### Comparing band gaps across crystals that contain oxygen

Here we have calculated the band gaps for 6 crystals that contain oxygen, using mBJ as the method and VASP as the program, and collected the results in a table. For these calculations we started from crystal structures that had been relaxed with PBEsol. The mean atomic mass is listed only for comparison, since it can be found from the formula without any calculation.

```
crystal,structure,band gap (eV),mean atomic mass (u)
ZrSiO4,I4_1/amd,5.73,31
AlGaO3,R-3c,5.05,29
ZrHf3O8,Pmmm,4.74,63
Si2GeSnO8,Imm2,4.25,31
SrSnO3,I4/mcm,3.18,51
Sr4Sb2O,I4/mmm,1.45,87
```

There is a clear inverse trend between the band gap and the mean atomic mass. On the whole, the crystals with a larger band gap show a lower mean atomic mass. The comparison of ZrSiO4 with AlGaO3 goes against the trend. Although ZrSiO4 has the larger band gap of the two, 5.73 eV rather than 5.05 eV, its mean atomic mass is higher: 31 u against 29 u. Of all the crystals listed, ZrSiO4 has the largest band gap (5.73 eV) and Sr4Sb2O the smallest (1.45 eV).